**Table of longitudinal speed of sound, Debye temperature and density for crystals that contain iron**

In the table, 13 crystals that contain iron are listed together with their longitudinal speed of sound, Debye temperature and density, obtained from EAM calculations performed in LAMMPS.

\begin{tabular}{lrrr}
\hline
crystal & longitudinal speed of sound (km/s) & elastic Debye temperature (K) & density (g/cm³) \\
\hline
Fe6CoNi (Amm2) & 5.7 & 429.5 & 8.098 \\
Fe2CoCu (P2/m) & 4.8 & 316.5 & 8.393 \\
FeCo7 (Pmm2) & 5.5 & 394.6 & 8.716 \\
FeNi6 (C2/m) & 5.5 & 441.9 & 8.810 \\
FeNi2 (P2/m) & 7.1 & 587.4 & 9.176 \\
Fe2Pd (C2/c) & 4.8 & 312.1 & 9.420 \\
FeCo2Pd2 (C2/m) & 5.0 & 320.8 & 10.001 \\
Fe6PdPt (P4/mmm) & 4.4 & 291.9 & 10.740 \\
Fe3Ni2Pt (C2/m) & 4.4 & 298.3 & 11.515 \\
Fe3Co3Pt2 (Pmmm) & 4.3 & 265.5 & 12.844 \\
FeCo2Pt (Pmmm) & 4.3 & 282.6 & 12.962 \\
FeCoPt2 (Pmm2) & 4.3 & 279.3 & 16.275 \\
FeNi2Pt3 (P2/m) & 4.1 & 262.0 & 16.567 \\
\hline
\end{tabular}

Of the crystals listed, FeNi2Pt3 has the highest density, 16.567 g/cm³, and Fe6CoNi has the lowest density, 8.098 g/cm³. When the crystals are compared in pairs, the one with the higher density usually has the lower longitudinal speed of sound. A counterexample is FeNi2, whose density (9.176 g/cm³) is higher than that of Fe2CoCu (8.393 g/cm³) but whose longitudinal speed of sound (7.1 km/s) is higher than the value for Fe2CoCu (4.8 km/s). A mean density of 13.484 g/cm³ is obtained for the 6 crystals that contain platinum, compared with 8.945 g/cm³ for the others.